## Crystals of space group P4/mmm that contain aluminium: mean nearest-neighbour distance and density

Calculations with PET-OMAD-S in UPET 0.3.1 supply the mean nearest-neighbour distance and density of 18 crystals of space group P4/mmm that contain aluminium, and these values make up the table below. The mean atomic mass is given for reference. It is determined by the formula rather than by the calculations.

```
crystal    mean nearest-neighbour distance (Å)  density (g/cm³)  mean atomic mass (u)
AlCuPt2                                  2.637             14.7                 120.2
Al2CoOs                                  2.531             10.1                  75.8
AlRh2Mo                                  2.599             10.0                  82.2
AlRu2Ge                                  2.577              9.5                  75.4
AlCuAg2                                  2.750              8.6                  76.6
AlPb                                     3.172              8.1                 117.1
ScAlIn2                                  3.059              6.2                  75.4
Al4CuIr                                  2.526              6.1                  60.6
TiTaAl5Mo                                2.728              6.1                  57.5
Sc2AlInN4                                2.103              5.5                  36.0
Ti2AlCu                                  2.725              5.3                  46.6
Al2SbAs                                  2.739              5.0                  62.7
TiNbAl2                                  2.803              5.0                  48.7
Sc2AlGaN4                                2.137              5.0                  30.3
Ti4Nb3Al9                                2.794              4.6                  44.6
ScAlN2                                   2.143              4.2                  25.0
Ti3Al5                                   2.753              3.7                  34.8
Al7Ga                                    2.834              3.3                  32.3
```

In most cases, the crystals whose mean atomic mass is higher are also those whose density is higher. Consider, as a counterexample, AlPb and Al2CoOs. The mean atomic mass is 117.1 u for AlPb and 75.8 u for Al2CoOs, whereas the density is 8.1 g/cm³ and 10.1 g/cm³, so the density of AlPb is lower despite its higher mean atomic mass. The lower density of AlPb compared with Al2CoOs, despite its heavier atoms, is explained entirely by the space the atoms occupy. For AlPb the volume per atom is 24.101 Å³, and for Al2CoOs it is 12.471 Å³.